Results for films with (010) faces: mean nearest-neighbour distance, surface energy, density of states near the Fermi level and work function

We calculated the mean nearest-neighbour distance, surface energy, density of states near the Fermi level and work function of 15 films with (010) faces with PBEsol. The runs were done in Quantum ESPRESSO 7.5. The table below collects the results.

```
crystal        crystal structure    film  mean nearest-neighbour distance (Å)  surface energy (J/m²)  DOS within 0.2 eV of the Fermi level (states/eV per atom)  work function (eV)
LaSi(010)                   Pnma   5.9 Å                                2.753                    1.1                                                      1.068                3.08
ScVSi2(010)               Pmc2_1  15.1 Å                                2.468                    2.0                                                      0.668                3.60
Ni2SiGe(010)              Pmc2_1   5.7 Å                                2.260                    2.2                                                      0.625                4.43
FeCo(010)                   Cmme   7.9 Å                                2.378                    2.7                                                      1.068                5.04
Pd3Ir(010)                P2_1/m   3.9 Å                                2.547                    2.2                                                      1.577                5.30
ZrP2(010)                   Pnma   5.2 Å                                2.338                    1.5                                                      0.244                4.20
Au3Pt(010)                  C2/m   8.5 Å                                2.754                    1.5                                                      0.479                5.26
ZrTiSiGe(010)             P2_1/m   7.4 Å                                2.543                    1.9                                                      0.651                3.76
PdSe2(010)                  Pa-3  12.5 Å                                2.459                    0.4                                                      0.462                4.91
HfTiSi2(010)              P2_1/m   5.5 Å                                2.479                    2.1                                                      0.524                4.01
Li2VMoO4(010)               C2/m   5.5 Å                                1.921                    1.4                                                      0.283                3.30
ZrTiSi4(010)                Amm2   7.2 Å                                2.488                    2.1                                                      0.639                4.40
Ba2CuO3(010)                Immm   6.2 Å                                2.151                    0.9                                                      0.325                3.01
Nb3CN2(010)                 Amm2   4.6 Å                                2.014                    3.4                                                      1.129                4.23
InPt4Sb(010)                C2/m   4.0 Å                                2.547                    1.6                                                      0.530                4.88
```

Among these crystals, the surface energy is highest for Nb3CN2(010) (3.4 J/m²). It is lowest for PdSe2(010) (0.4 J/m²). We observe a positive trend between the surface energy and the density of states near the Fermi level. Exceptions may occur. The trend does not hold for HfTiSi2(010) and LaSi(010). HfTiSi2(010) has a surface energy of 2.1 J/m², which is higher than the 1.1 J/m² of LaSi(010). Its density of states near the Fermi level of 0.524 states/eV per atom is still lower than the 1.068 states/eV per atom of LaSi(010).